The following values of effective hole mass and band gap were obtained by calculation for 13 crystals of three elements. All calculations used PBE as implemented in Elk. The crystal structures had been relaxed beforehand with a different method, r2SCAN.

```
crystal,structure,hole mass (mₑ),band gap (eV)
Al2SbAs,P-4m2,0.19,0.7
AlIn3P4,P-43m,0.22,1.2
TiSiC2,R3m,1.44,1.3
Zn4TeSe3,P-43m,0.21,1.0
NaTaN2,R-3m,0.35,1.3
Li6BiSb,P4/mmm,0.24,0.4
ScAgO2,R-3m,0.69,2.2
La2SO2,P-3m1,1.62,3.1
CdZnS2,R3m,0.35,1.3
B2PN,P-4m2,0.28,0.5
NaSbN2,R-3m,1.79,1.7
LuYO3,P3m1,0.89,4.2
NaNbN2,R-3m,0.32,1.0
```

Among these crystals the effective hole mass is largest for NaSbN2 (1.79 mₑ) and smallest for Al2SbAs (0.19 mₑ). In general, the effective hole mass is larger where the band gap is larger. Compared with NaSbN2, LuYO3 has a larger band gap, 4.2 eV against 1.7 eV. Its effective hole mass, however, is smaller: 0.89 mₑ against 1.79 mₑ. Another exception is found for Zn4TeSe3 and B2PN. Although Zn4TeSe3 has the larger band gap (1.0 eV, against 0.5 eV for B2PN), its effective hole mass of 0.21 mₑ is smaller than that of B2PN, which is 0.28 mₑ. For the 3 entries that contain oxygen, the mean effective hole mass comes to 1.07 mₑ. The rest of the table averages 0.54 mₑ.